# Distance to the site's neighbours and change in volume per atom of point defects in crystals that contain gallium

The table below lists the distance to the site's neighbours and change in volume per atom of 17 point defects in crystals that contain gallium, all calculated with PBEsol in GPAW.

| crystal | crystal structure | defect | mean distance to neighbours (Å) | change in volume (%) |
|---|---|---|---|---|
| GaB2As3 | P3m1 | 16.7% Si | 2.3298 | −0.2 |
| Ga2SbAs | P-4m2 | Be-doped, cell of 32 atoms | 2.3613 | −2.1 |
| AlGa2InAs4 | Pm | Si-doped, cell of 32 atoms | 2.4193 | 0.5 |
| AlGaIn2S6 | R3 | Mo-doped, cell of 30 atoms | 2.4720 | −1.3 |
| GaAlAs2 | Cm | 25% Se, −0.8% biaxial strain in the (100) plane | 2.5331 | 2.3 |
| GaInAs2 | P-4m2 | Mg-doped, cell of 32 atoms | 2.5658 | −0.6 |
| GaInCu2Se4 | I-4 | Hg-doped, cell of 32 atoms | 2.6303 | 1.1 |
| Ga3AlAs4 | P-4m2 | 16.7% Sn, +1% biaxial strain in the (001) plane | 2.6450 | 2.7 |
| AlGaTeS2 | Imm2 | I-doped, cell of 30 atoms | 2.6599 | 2.0 |
| AlGa2As3 | P3m1 | 16.7% Bi | 2.6619 | 6.0 |
| GaSb | zinc blende | 6.25% Ge | 2.6950 | 1.0 |
| GaInSe2 | P4/mmm | 12.5% Si | 2.7475 | 0.2 |
| Ga3AgAs2Se2 | P-4m2 | Ca-doped, cell of 32 atoms | 2.7891 | 2.6 |
| Ga6Sb5As | Cm | Sn-doped, cell of 36 atoms | 2.8157 | 1.8 |
| Ga2CdSe4 | I-4 | Tl-doped, cell of 35 atoms | 2.8227 | 1.8 |
| Al2Ga | CdI2 type | Zn-doped, cell of 27 atoms | 2.8449 | −0.7 |
| LuGa3 | Cu3Au type | 12.5% Ta | 2.8717 | −1.5 |

As for change in volume per atom and distance to the site's neighbours, the table gives no sign that one tracks the other. Split the table in two. The 9 crystals that contain arsenic average 2.5690 Å in distance to the site's neighbours, the remainder 2.7180 Å. Looking at distance to the site's neighbours alone, LuGa3 with 12.5% Ta leads with 2.8717 Å, and GaB2As3 with 16.7% Si trails with 2.3298 Å.